Below are change in volume per atom and distance to the site's neighbours of 13 point defects in crystals that contain silicon, calculated with PET-OMat-S using UPET 0.3.1.

```
crystal     crystal structure                      defect  change in volume (%)  mean distance to neighbours (Å)
Pt4SiGe                  C2/m  Zn-doped, cell of 24 atoms                  0.19                           2.5611
SiGe2                  Pmn2_1  Sb-doped, cell of 24 atoms                  2.29                           2.6452
Mg2SiSnN4                 I-4  Bi-doped, cell of 32 atoms                  3.54                           2.3804
W2Si3C5                   R3m  In-doped, cell of 40 atoms                  2.61                           2.1701
Si4Ge2SnC3                R3m   P-doped, cell of 30 atoms                 −0.85                           2.2685
SiC               zinc blende  Sn-doped, cell of 32 atoms                  3.05                           2.1148
Ta5Si3                 I4/mcm                      10% Nb                  0.10                           2.5766
NbSiC2                 P6_3mc                      25% Ta                 −0.14                           2.0945
Th2SiGeO8               I-4m2   B-doped, cell of 48 atoms                 −2.13                           1.5313
PdPt2IrSi4                 Pm                      25% Al                  1.56                           2.6180
Mo5SiB2                I4/mcm  Ga-doped, cell of 32 atoms                  0.61                           2.6470
Si                       Ia-3  As-doped, cell of 64 atoms                  0.26                           2.4621
Si3GeO8                    C2  Al-doped, cell of 24 atoms                  4.99                           1.7447
```

Al-doped Si3GeO8 tops the table in change in volume per atom with 4.99 %, while B-doped Th2SiGeO8 sits at the bottom with −2.13 %. In this set, the distance to the site's neighbours shows no clear trend with the change in volume per atom.